**A table of formation energy and mean nearest-neighbour distance for crystals that contain nickel**

Below are the formation energy and mean nearest-neighbour distance of 8 crystals that contain nickel. None of these numbers comes from experiment. They were all calculated in the unnamed plane-wave code at the PBE level.

```
crystal,structure,formation energy (eV/atom),mean nearest-neighbour distance (Å)
La2InNiSb4,P-4m2,-0.629,3.045
NiAgAu2,F-43m,0.127,2.765
NiRu5,Pmn2_1,0.065,2.623
Ni2CuPb,P3m1,0.201,2.610
TiNbAl2Ni4,R-3m,-0.534,2.551
Al6CoNi3Ru2,Cmmm,-0.659,2.505
Fe3Co4Ni5,Pmmm,-0.053,2.488
Ni4PdSi10,Immm,-0.314,2.372
```

In this set, La2InNiSb4 has the largest mean nearest-neighbour distance: 3.045 Å. Ni4PdSi10 lies at the other end, with 2.372 Å. Now compare mean nearest-neighbour distance and formation energy. In this table there is no clear relation between them. Compare Al6CoNi3Ru2 and Fe3Co4Ni5. Their mean nearest-neighbour distance is nearly the same: 2.505 Å and 2.488 Å. Their formation energy is clearly not: -0.659 eV/atom and -0.053 eV/atom.

Not all of these crystals may be possible to make. Calculations of this kind do not show it, and some exist only on paper.